For 9 crystals that contain silicon, we calculated the densities of states at the Fermi level using LDA as implemented in FLEUR MaX-R8.1, and the results are collected here. The crystal structures were relaxed beforehand with PBE. The mean atomic mass is not a calculated result but follows directly from the formula.

\begin{tabular}{lrrr}
\hline
crystal & structure & DOS at the Fermi level (states/eV per atom) & mean atomic mass (u) \\
\hline
Si4Ge3C & P-43m & 0.1 & 43 \\
WSi2 & I4/mmm & 0.1 & 80 \\
Ni2SiGe & P2\_1/m & 0.3 & 55 \\
NiSi2 & fluorite & 0.3 & 38 \\
NbSi2 & Fddd & 0.3 & 50 \\
CoSi2 & fluorite & 0.4 & 38 \\
TaSiC2 & P-4m2 & 0.5 & 58 \\
VSiC2 & P-4m2 & 0.7 & 26 \\
RuSi2 & fluorite & 0.9 & 52 \\
\hline
\end{tabular}

The density of states at the Fermi level does not follow the mean atomic mass in any obvious way here.